The table below lists 10 crystals that contain ruthenium with their bulk modulus and minimum optical phonon frequency. All values were calculated with PBE in SIESTA.

| crystal | structure | bulk modulus (GPa) | min. optical phonon at Γ (cm⁻¹) |
|---|---|---|---|
| HgRu2Si | P4/mmm | 190.94 | 96.9 |
| TaAlRu2 | Heusler | 244.96 | 172.7 |
| TaAgRu2 | Heusler | 232.13 | 128.9 |
| CuRu | P4/mmm | 207.47 | 146.1 |
| Ir3RuO8 | R-3 | 296.42 | 186.0 |
| TaCoRhRu | Pmmm | 261.88 | 126.5 |
| TiAlIrRu | P4mm | 218.46 | 138.0 |
| LiRuN | P6_3mc | 99.97 | 49.4 |
| TiNbRu2 | Heusler | 227.70 | 173.3 |
| Na4PtRuSb4 | C2/m | 30.31 | 38.1 |

In most cases, the crystal with the higher bulk modulus also has the higher minimum optical phonon frequency. This does not hold for TaCoRhRu and CuRu. The bulk modulus of TaCoRhRu is higher (261.88 GPa against 207.47 GPa), but its minimum optical phonon frequency of 126.5 cm⁻¹ is lower than the 146.1 cm⁻¹ of CuRu. The minimum optical phonon frequency is highest for Ir3RuO8 (186.0 cm⁻¹) and lowest for Na4PtRuSb4 (38.1 cm⁻¹).